For each of 12 crystals of space group Cmmm that contain boron, the table records the density and mean nearest-neighbour distance as calculated with PBE in VASP.

| crystal | density (g/cm³) | mean nearest-neighbour distance (Å) |
|---|---|---|
| Mg3FeB8 | 3.331 | 1.954 |
| CdOs4PbB4 | 14.389 | 2.220 |
| ZrTiNb2B8 | 6.088 | 1.997 |
| Mg2TiB6 | 3.246 | 1.982 |
| YMg2B6 | 3.551 | 2.042 |
| Mn2InB2 | 7.753 | 2.083 |
| V2InB2 | 6.771 | 2.110 |
| Cr2AlB2 | 5.354 | 2.024 |
| CdCo4PbB4 | 8.854 | 2.098 |
| Mn2AlB2 | 5.807 | 2.007 |
| LuMg2B6 | 5.216 | 2.033 |
| ZrTi2NbB8 | 5.514 | 1.980 |

At one end of the range stands CdOs4PbB4, with a mean nearest-neighbour distance of 2.220 Å. At the other stands Mg3FeB8, with 1.954 Å. On the whole, the mean nearest-neighbour distance is larger where the density is higher. The tendency does not hold for ZrTiNb2B8 and YMg2B6. With a density of 6.088 g/cm³, ZrTiNb2B8 exceeds YMg2B6 (3.551 g/cm³), while its mean nearest-neighbour distance of 1.997 Å is smaller than the 2.042 Å of YMg2B6.

With PBE, volumes tend to come out slightly large and densities correspondingly slightly low.